Point defects in crystals that contain bismuth, calculated change in volume per atom and distance to the site's neighbours

The table lists change in volume per atom and distance to the site's neighbours for 7 point defects in crystals that contain bismuth, calculated with LDA in GPAW.

| crystal | crystal structure | defect | change in volume (%) | mean distance to neighbours (Å) |
|---|---|---|---|---|
| NaBiF4 | R-3m | Cd-doped, cell of 24 atoms | -4.0 | 2.335 |
| MnBi | NiAs type | 25% Sb | -3.8 | 2.677 |
| GaInBi2 | R3m | 12.5% Se | -1.5 | 2.699 |
| Li2Mg2BiAs | P-4m2 | 12.5% Sn | -0.4 | 2.763 |
| YPtBi | half-Heusler | 25% Cu | -0.9 | 2.823 |
| BiTe | P-3m1 | 16.7% Se | -2.5 | 3.058 |
| Bi2Se3 | R-3m | 8.33% Cl | 1.0 | 3.076 |

Of all entries, Bi2Se3 with 8.33% Cl has the largest change in volume per atom (1.0 %) and Cd-doped NaBiF4 the smallest (-4.0 %). A larger distance to the site's neighbours tends to go with a larger change in volume per atom. Against this tendency, the distance to the site's neighbours of BiTe with 16.7% Se exceeds that of Li2Mg2BiAs with 12.5% Sn (3.058 Å against 2.763 Å), while its change in volume per atom is smaller: -2.5 % against -0.4 %. MnBi with 25% Sb and GaInBi2 with 12.5% Se have nearly the same distance to the site's neighbours (2.677 Å and 2.699 Å) but clearly different changes in volume per atom (-3.8 % and -1.5 %).